Calculated density of states near the Fermi level, density and formation energy of crystals of three elements

The density of states near the Fermi level, density and formation energy of 8 crystals of three elements were calculated with PBEsol. The program was VASP 6.6.1. The results are in the table. The mean atomic mass needs no calculation of the crystal. The formula is enough.

\begin{tabular}{lrrrrr}
\hline
crystal & structure & DOS within 0.2 eV of the Fermi level (states/eV per atom) & density (g/cm³) & formation energy (eV/atom) & mean atomic mass (u) \\
\hline
NbCo4Mo & F-43m & 1.802 & 9.894 & -0.09 & 70.76 \\
Mn2Fe5Pt & Amm2 & 1.267 & 10.424 & 0.07 & 73.02 \\
NbRuGe2 & I-4m2 & 0.747 & 9.277 & -0.13 & 84.81 \\
BaCoO3 & P6\_3/mmc & 0.473 & 6.291 & -1.93 & 48.85 \\
Zr5C2O3 & R-3m & 0.408 & 7.192 & -1.94 & 52.81 \\
HfTaN & P31m & 0.394 & 14.875 & -1.26 & 124.48 \\
Hf4CN & I-4m2 & 0.392 & 13.079 & -1.04 & 123.33 \\
InB3N4 & P3m1 & 0.163 & 5.356 & -0.42 & 25.41 \\
\hline
\end{tabular}

HfTaN has the highest density in the table, 14.875 g/cm³. The lowest density belongs to InB3N4, with 5.356 g/cm³. Sort the crystals by density. The mean atomic mass then mostly grows as well. So a higher density tends to mean a higher mean atomic mass. Not every pair follows the trend. Take NbCo4Mo and NbRuGe2, with a density of 9.894 g/cm³ and 9.277 g/cm³. The mean atomic mass values are 70.76 u and 84.81 u. So the mean atomic mass of NbCo4Mo is lower, against the trend. Why is NbRuGe2 less dense than NbCo4Mo, although its atoms are heavier? Its atoms take up more room: 15.181 Å³ per atom against 11.877 Å³. Density is the mean atomic mass divided by the volume per atom, so this explains the result.